# Maximum zone-centre phonon frequency without LO shift and lattice parameter a for a set of crystals of space group P-4m2 that contain tin

We calculated maximum zone-centre phonon frequency without LO shift and lattice parameter a for 6 crystals of space group P-4m2 that contain tin with LDA. GPAW 26.7.0 was used for all runs. The results are listed below.

```json
[
  {"crystal": "HgSnS2", "max. phonon at Γ, no LO shift (cm⁻¹)": 246, "a (Å)": 4.2444},
  {"crystal": "SiGe2Sn", "max. phonon at Γ, no LO shift (cm⁻¹)": 377, "a (Å)": 4.0762},
  {"crystal": "Si2GeSn", "max. phonon at Γ, no LO shift (cm⁻¹)": 381, "a (Å)": 4.0477},
  {"crystal": "Si5Sn3", "max. phonon at Γ, no LO shift (cm⁻¹)": 429, "a (Å)": 4.1010},
  {"crystal": "Si3Sn", "max. phonon at Γ, no LO shift (cm⁻¹)": 460, "a (Å)": 3.9991},
  {"crystal": "SiSnC2", "max. phonon at Γ, no LO shift (cm⁻¹)": 723, "a (Å)": 3.2811}
]
```

For SiSnC2 the maximum zone-centre phonon frequency without LO shift is 723 cm⁻¹, the highest value here. For HgSnS2 it is 246 cm⁻¹, the lowest value. A larger lattice parameter a tends to go with a lower maximum zone-centre phonon frequency without LO shift. This is a tendency, not a strict rule. Si5Sn3 and SiGe2Sn go against this tendency. Si5Sn3 has the larger lattice parameter a of the two (4.1010 Å against 4.0762 Å). Yet its maximum zone-centre phonon frequency without LO shift is higher: 429 cm⁻¹ against 377 cm⁻¹.